This table holds calculated band gaps for 7 crystals that contain silicon. The method is HSE06, and the program is VASP 6.6.1. The geometries come from an earlier relaxation with PBE, not from the method used for the values. The mean atomic mass is read off the formula. It is not an output of the calculations.

```
crystal     structure  mean atomic mass (u)  band gap (eV)
LaScSi2O7          C2                    32            6.5
ZrHfSi2S2        Imma                    65            0.0
ZrSiO4          P-3m1                    31            5.3
SiO2               Cc                    20            7.3
Si8GeSnC10         P1                    27            2.2
SiPbO3            R32                    57            1.7
LiAgSi2B2       P-3m1                    32            0.0
```

Averaged over the 4 crystals that contain oxygen, the band gap is 5.2 eV. Over the remaining ones it is 0.7 eV. Crystals with a larger band gap mostly have a lower mean atomic mass. Compare LaScSi2O7 and Si8GeSnC10. The band gap of LaScSi2O7 is larger, 6.5 eV against 2.2 eV, but its mean atomic mass is higher: 32 u against 27 u.